### Maximum atomic spin moment, defect formation energy and maximum gap near the Fermi level calculated for calcium vacancies

The table below gives the maximum atomic spin moment, defect formation energy and maximum gap near the Fermi level of 9 calcium vacancies. All values were obtained from PBEsol calculations carried out in VASP 6.6.1.

```
crystal	crystal structure	defect	max. spin moment of an atom (μB)	defect formation energy (eV)	max. gap near the Fermi level (eV)
CaF2	fluorite	Ca vacancy, cell of 47 atoms	0.15	2.01	7.2
CaSO4	P6_222	Ca vacancy, cell of 35 atoms	0.20	11.28	5.8
CaCO3	R-3c	Ca vacancy, cell of 39 atoms	0.13	9.96	5.0
CaTiSiO5	C2/c	Ca vacancy, cell of 31 atoms	0.41	10.08	2.8
CaMgO4	P2_1/c	Ca vacancy, cell of 23 atoms	0.21	7.83	2.6
Ca6HfO8	Fm-3m	Ca vacancy, cell of 29 atoms	0.23	8.82	4.1
CaHfO2F2	R3m	Ca vacancy, cell of 23 atoms	0.31	10.42	4.5
Ca2BrN	R-3m	Ca vacancy, +2.25% biaxial strain in the (0001) plane, cell of 27 atoms	0.36	5.17	2.3
CaLiN	Pnma	Ca vacancy, cell of 23 atoms	0.32	4.38	1.4
```

The Ca vacancy in CaTiSiO5 shows the largest maximum atomic spin moment (0.41 μB) and the Ca vacancy in CaCO3 the smallest (0.13 μB). In general, the maximum gap near the Fermi level tends to be smaller where the maximum atomic spin moment is larger. The comparison of the Ca vacancy in CaTiSiO5 with the Ca vacancy in CaLiN runs counter to this trend. Although the Ca vacancy in CaTiSiO5 has the larger maximum atomic spin moment of the two (0.41 μB against 0.32 μB), its maximum gap near the Fermi level is larger (2.8 eV against 1.4 eV). Only neutral defects are considered, and atoms are taken from or returned to the pure elements.